## Calculated volume per atom, density of states near the Fermi level and density for crystals that contain niobium

We start from 8 crystals that contain niobium. For each of them the table gives the volume per atom, density of states near the Fermi level and density, calculated at the revPBE level with Quantum ESPRESSO.

| crystal | structure | volume per atom (Å³) | DOS within 0.2 eV of the Fermi level (states/eV per atom) | density (g/cm³) |
|---|---|---|---|---|
| NbAlB4 | Pmmm | 8.9 | 0.222 | 5.07 |
| NbB2 | P6/mmm | 9.3 | 0.360 | 6.79 |
| TiNbCN | P3m1 | 11.0 | 0.458 | 6.28 |
| NbC2 | P6/mmm | 9.2 | 0.464 | 7.06 |
| NbN | rock salt | 10.9 | 0.508 | 8.16 |
| NbGa2 | P6/mmm | 16.7 | 0.550 | 7.70 |
| NbAl2 | P6/mmm | 16.5 | 0.614 | 4.93 |
| TiNbCu2 | Pmmm | 14.9 | 0.993 | 7.45 |

The density of states near the Fermi level ranges from 0.222 states/eV per atom for NbAlB4 to 0.993 states/eV per atom for TiNbCu2. In most cases, the crystal with the higher density of states near the Fermi level also has the larger volume per atom. The tendency does not hold for TiNbCu2 and NbGa2. The density of states near the Fermi level of TiNbCu2 is higher, 0.993 states/eV per atom against 0.550 states/eV per atom, but its volume per atom, 14.9 Å³, is smaller than that of NbGa2, 16.7 Å³.